Calculated electron affinity, band gap and ionisation energy of films with (11-20) faces

For 10 films with (11-20) faces we computed the electron affinity, band gap and ionisation energy at the PBE+D3 level in CP2K. The results are given in the following table. For the structures, we relied on a prior relaxation with PBE.

| crystal | crystal structure | film | electron affinity (eV) | band gap (eV) | ionisation energy (eV) |
|---|---|---|---|---|---|
| GaInSb2(11-20) | R3m | 11.4 Å | 4.1 | 0.5 | 4.54 |
| Ga4SbAsP2(11-20) | R3m | 10.2 Å | 4.1 | 0.7 | 4.77 |
| ZnGeO3(11-20) | R3c | 7.6 Å | 5.7 | 1.5 | 7.18 |
| MgCdSe2(11-20) | P3m1 | 8.6 Å | 4.0 | 2.1 | 6.05 |
| La2SO2(11-20) | P-3m1 | 6.1 Å | 1.7 | 2.2 | 3.85 |
| Ga2AsP(11-20) | R3m | 8.0 Å | 4.0 | 1.2 | 5.20 |
| GaAl3N4(11-20) | P3m1 | 6.3 Å | 3.4 | 2.5 | 5.88 |
| Cd5Te4S(11-20) | R3m | 4.6 Å | 3.5 | 2.1 | 5.54 |
| CsGeBr3(11-20) | R3m | 8.0 Å | 3.2 | 2.6 | 5.80 |
| AlGaInN3(11-20) | P3m1 | 4.9 Å | 4.4 | 0.7 | 5.11 |

Of all the crystals listed, CsGeBr3(11-20) has the largest band gap at 2.6 eV, while GaInSb2(11-20) has the smallest at 0.5 eV. On the whole, the band gap goes down as the electron affinity goes up: where the electron affinity is larger, the band gap is mostly smaller. One exception is ZnGeO3(11-20) compared with GaInSb2(11-20): ZnGeO3(11-20) has the larger electron affinity of the two (5.7 eV against 4.1 eV), yet its band gap is larger (1.5 eV against 0.5 eV). On average, the band gap is 1.1 eV for the 5 crystals that contain gallium and 2.1 eV for all others.